**Calculated Fermi velocity and density of states near the Fermi level of crystals of the CsCl type**

The table lists the Fermi velocity and density of states near the Fermi level of 16 crystals of the CsCl type. All values were calculated with SCAN in VASP. The crystal structures were relaxed beforehand with PBEsol.

```
crystal	mean Fermi velocity (×10⁵ m/s)	DOS within 0.2 eV of the Fermi level (states/eV per atom)
ZnCu	14.01	0.234
PtSi	10.55	0.295
LiAu	9.21	0.222
GdCu	4.77	0.828
GdCd	4.75	0.566
CoPd	4.47	0.647
MnW	4.17	1.012
CoNi	4.11	0.897
AgW	4.00	1.139
TiTa	3.97	1.897
FePt	3.87	1.027
CoCu	3.79	0.841
FePd	3.62	1.004
FeNi	3.39	1.183
NbRu	3.38	1.395
ZrCu	2.79	1.414
```

A higher density of states near the Fermi level usually goes with a lower Fermi velocity in this table. Compare MnW and CoCu. MnW has the higher density of states near the Fermi level, 1.012 states/eV per atom against 0.841 states/eV per atom. Its Fermi velocity, 4.17 ×10⁵ m/s, is still higher than the 3.79 ×10⁵ m/s of CoCu.